### Computed values of band gaps: crystals of space group P4_2/mnm

Listed below are 6 crystals of space group P4_2/mnm with their band gaps, as obtained from G0W0@PBEsol calculations in VASP. The crystal structures were relaxed beforehand with PBEsol. Mean atomic mass: obtained from the formula, not computed.

| crystal | band gap (eV) | mean atomic mass (u) |
|---|---|---|
| HfO2 | 5.65 | 70.2 |
| SnO2 | 2.43 | 50.2 |
| ZrO2 | 5.26 | 41.1 |
| ZnO | 1.93 | 40.7 |
| TiO2 | 3.26 | 26.6 |
| MgO | 5.66 | 20.2 |

The largest band gap in the table belongs to MgO (5.66 eV), the smallest band gap to ZnO (1.93 eV). The data give no consistent trend of mean atomic mass with band gap. The series TiO2 3.26 eV, ZrO2 5.26 eV, HfO2 5.65 eV shows the band gap rising at each step as the varied element moves down its group.